Mean nearest-neighbour distance and band gap for a set of single layers

This data set holds 13 single layers with their mean nearest-neighbour distance and band gap, all calculated with PBEsol using VASP.

```
crystal     mean nearest-neighbour distance (Å)  band gap (eV)
ZrSnTe2Se2                               2.7727          0.000
TaWTe4                                   2.7607          0.000
ZnSiTe3                                  2.6932          0.000
Hf4Te4SeS3                               2.6440          0.000
HfSn3Te2S6                               2.5943          0.000
CeTeO                                    2.5809          0.000
Al6Te5Se                                 2.5751          1.656
HfSnSeS3                                 2.5641          0.000
TiW3Te6S2                                2.5456          0.000
Ta3SeS5                                  2.4680          0.000
ReMo2SeS5                                2.3840          0.000
TiReS4                                   2.3730          0.000
CrRuCl6                                  2.3270          0.000
```

The mean nearest-neighbour distance was largest for ZrSnTe2Se2 and smallest for CrRuCl6, with values of 2.7727 Å and 2.3270 Å. The mean nearest-neighbour distance and the band gap showed no clear relation in this table. The mean nearest-neighbour distance was about the same for CeTeO (2.5809 Å) and Al6Te5Se (2.5751 Å), while the band gap was not: 0.000 eV for CeTeO, 1.656 eV for Al6Te5Se.